Computed density, lattice parameter a and minimum optical phonon frequency for a set of crystals of the Cu3Au type

This table gives calculated density, lattice parameter a and minimum optical phonon frequency for 7 crystals of the Cu3Au type. The method is PBEsol, and the program is VASP. The mean atomic mass is not a calculated result. It follows directly from the formula.

<table>
<tr><th>crystal</th><th>mean atomic mass (u)</th><th>density (g/cm³)</th><th>a (Å)</th><th>min. optical phonon at Γ (cm⁻¹)</th></tr>
<tr><td>HgPt3</td><td>196.5</td><td>20.3</td><td>4.01</td><td>101.13</td></tr>
<tr><td>Ti3Rh</td><td>61.6</td><td>6.6</td><td>3.95</td><td>59.62</td></tr>
<tr><td>NbCu3</td><td>70.9</td><td>8.8</td><td>3.77</td><td>89.03</td></tr>
<tr><td>GaCu3</td><td>65.1</td><td>9.0</td><td>3.64</td><td>159.18</td></tr>
<tr><td>La3Zn</td><td>120.5</td><td>7.0</td><td>4.85</td><td>-52.88</td></tr>
<tr><td>LaGe3</td><td>89.2</td><td>7.1</td><td>4.38</td><td>-56.82</td></tr>
<tr><td>ZrGa3</td><td>75.1</td><td>7.4</td><td>4.07</td><td>117.91</td></tr>
</table>

GaCu3 has the highest minimum optical phonon frequency in the table, 159.18 cm⁻¹, and LaGe3 has the lowest, at -56.82 cm⁻¹. In general, the density is higher where the minimum optical phonon frequency is higher, though not in every case. Compare Ti3Rh with LaGe3: a higher minimum optical phonon frequency for Ti3Rh (59.62 cm⁻¹ against -56.82 cm⁻¹) comes with a lower density (6.6 g/cm³ against 7.1 g/cm³). Read the negative frequencies in this table as imaginary ones. An imaginary phonon frequency signals that the structure is not stable in its present form.